## Calculated values for crystals that contain zirconium, minimum direct gap and density

For 13 crystals that contain zirconium we calculated the minimum direct gap and density with r2SCAN, using the unnamed plane-wave code. The results are collected in the table below.

```
crystal     structure  minimum direct gap (eV)  density (g/cm³)
Zr3TiO8          Pmmm                    2.169              5.9
BaZrO3       P6_3/mmc                    3.670              5.9
Zr2GeSnO8         I-4                    4.358              6.3
Zr2GeO6          Immm                    1.512              6.2
Mg2ZrHfO6      P4/mmm                    1.803              5.1
Zr3Sn3P5N3        P-6                    0.751              4.1
KScZr2O6       P4/mmm                    2.355              4.5
Zr2TiO6          C222                    4.804              2.6
SrZr2PbO6      P4/mmm                    3.601              6.6
Zr2TiPb3O9       Amm2                    3.223              7.9
Sr2ZrTiO6        P4mm                    2.725              5.2
Ca2ZrHfO6        I4/m                    4.494              5.7
Zr2HfTiO8        C222                    3.451              5.5
```

There is no clear connection here between minimum direct gap and density. The largest minimum direct gap in the table belongs to Zr2TiO6, and the smallest minimum direct gap belongs to Zr3Sn3P5N3.